Calculated band gaps of crystals that contain oxygen

Calculations with HSE06@PBE in GPAW 26.7.0 provided the band gaps of 18 crystals that contain oxygen, which are listed in the table below. The structures were taken from an earlier relaxation with PBE. The column with the mean atomic mass is derived from the formula and not from any calculation.

| crystal | mean atomic mass (u) | band gap (eV) |
|---|---|---|
| HfO2 (Pbca) | 70.16 | 5.8 |
| Ba2SrHf3O9 (P-3m1) | 69.45 | 5.4 |
| ZrGeO4 (P2_1/m) | 37.98 | 5.5 |
| SiSn3O8 (Cmmm) | 42.68 | 2.7 |
| CsNaTa2O6 (P4/mmm) | 61.38 | 3.8 |
| ZrO2 (Pbcn) | 41.07 | 6.2 |
| Ge3SnO8 (Pmmm) | 38.72 | 2.5 |
| InBiO3 (R32) | 74.36 | 2.8 |
| Ca4ZnO5 (I4/m) | 30.57 | 4.6 |
| CaSnO2 (R3m) | 47.70 | 2.6 |
| Hf3SnO8 (P-4m2) | 65.18 | 3.9 |
| SrYTaZnO6 (F-43m) | 51.89 | 4.8 |
| Hf2SiPbO8 (I-4m2) | 60.02 | 3.6 |
| HfZn2O4 (spinel) | 53.32 | 4.3 |
| YNbO4 (Pmc2_1) | 40.97 | 4.9 |
| Sr2PtSO6 (I4/m) | 49.84 | 3.0 |
| SrLuGaO4 (I4mm) | 56.62 | 5.1 |
| CaLaAlO4 (I4mm) | 38.57 | 4.9 |

The values in the table reveal no clear connection between band gap and mean atomic mass. The mean band gap is 2.9 eV among the 4 crystals that contain tin and 4.6 eV among the others. The mean atomic mass of Ba2SrHf3O9 is 69.45 u and that of ZrGeO4 is 37.98 u, a clear difference, even though their band gap is nearly equal at 5.4 eV and 5.5 eV.